The table below lists the mean nearest-neighbour distance, formation energy and band gap of 9 crystals of space group Pm that contain phosphorus, which we calculate with PBE in the unnamed plane-wave code. Unlike the other values, the mean atomic mass follows directly from the formula.

| crystal | mean nearest-neighbour distance (Å) | formation energy (eV/atom) | band gap (eV) | mean atomic mass (u) |
|---|---|---|---|---|
| CsRbP2H4O8 | 1.4739 | −1.824 | 5.0 | 25.77 |
| Zr2AsP3S12 | 2.1250 | −0.629 | 1.3 | 40.83 |
| Al7Ga2InP10 | 2.3872 | −0.547 | 1.5 | 37.64 |
| AlGa2InP4 | 2.4045 | −0.412 | 1.1 | 50.64 |
| FeMoSbP | 2.4179 | −0.148 | 0.0 | 76.13 |
| AlGa3SbAsP2 | 2.4409 | −0.319 | 0.2 | 61.85 |
| AlGaIn3P5 | 2.4478 | −0.334 | 0.7 | 59.60 |
| AlInAsP | 2.4633 | −0.383 | 0.9 | 61.92 |
| AlTlAsP | 2.4756 | −0.151 | 0.0 | 84.31 |

Most crystals that have a higher mean atomic mass also show a larger mean nearest-neighbour distance. Compare FeMoSbP with AlGaIn3P5: FeMoSbP has the higher mean atomic mass, 76.13 u against 59.60 u, while its mean nearest-neighbour distance of 2.4179 Å is smaller than the 2.4478 Å of AlGaIn3P5. For mean nearest-neighbour distance, the values run between 1.4739 Å for CsRbP2H4O8 and 2.4756 Å for AlTlAsP.

Calculations of this kind do not show whether all of these crystals can be made, and some of them exist only on paper.